**Worked example: defect formation energy and density of states near the Fermi level of point defects in crystals that contain oxygen**

The defect formation energy and density of states near the Fermi level of 6 point defects in crystals that contain oxygen were calculated with LDA in SIESTA, and the results are collected in the following table.

```
crystal    crystal structure                                      defect  defect formation energy (eV)  DOS within 0.4 eV of the Fermi level (states/eV per atom)
Ti2NbVO8                Cmm2  Ti vacancy (site 1 of 2), cell of 23 atoms                           6.4                                                        0.0
BaNbO3              P6_3/mmc  Ba vacancy (site 1 of 2), cell of 29 atoms                           4.4                                                        0.2
TiIrRu2O8               Cmm2  Ru vacancy (site 1 of 2), cell of 23 atoms                           4.4                                                        0.6
Ir2RuWO8                Cmm2   O vacancy (site 2 of 4), cell of 23 atoms                           4.3                                                        0.5
LiInO                 P4/mmm         In-on-Li antisite, cell of 24 atoms                           1.6                                                        0.1
GaAgO2                  P3m1         Ga-on-Ag antisite, cell of 36 atoms                          -3.2                                                        0.1
```

Sorting the crystals by defect formation energy leaves the density of states near the Fermi level scattered, so within this table the two are not clearly related.